For 10 crystals with the rock-salt structure, minimum direct gap, lattice parameter a and maximum zone-centre phonon frequency without LO shift were calculated with MS2 in GPAW 26.7.0 and are tabulated below.

| crystal | minimum direct gap (eV) | a (Å) | max. phonon at Γ, no LO shift (cm⁻¹) |
|---|---|---|---|
| MgO | 5.18 | 4.21 | 398.64 |
| TlCl | 2.40 | 6.39 | 74.18 |
| NaCl | 5.96 | 5.59 | 174.50 |
| RbBr | 4.96 | 6.93 | 86.10 |
| PbS | 0.40 | 5.94 | 61.04 |
| KH | 3.97 | 5.63 | 485.59 |
| RbH | 3.46 | 6.01 | 436.76 |
| AgBr | 3.05 | 5.76 | 83.21 |
| AgI | 2.89 | 6.05 | 63.69 |
| RbCl | 5.60 | 6.60 | 116.51 |

With 5.96 eV, NaCl tops the table in minimum direct gap. At the bottom is PbS, with 0.40 eV. Where the maximum zone-centre phonon frequency without LO shift is higher, the minimum direct gap is usually larger too. An exception: KH has the higher maximum zone-centre phonon frequency without LO shift (485.59 cm⁻¹ against 174.50 cm⁻¹ for NaCl) but a smaller minimum direct gap (3.97 eV against 5.96 eV).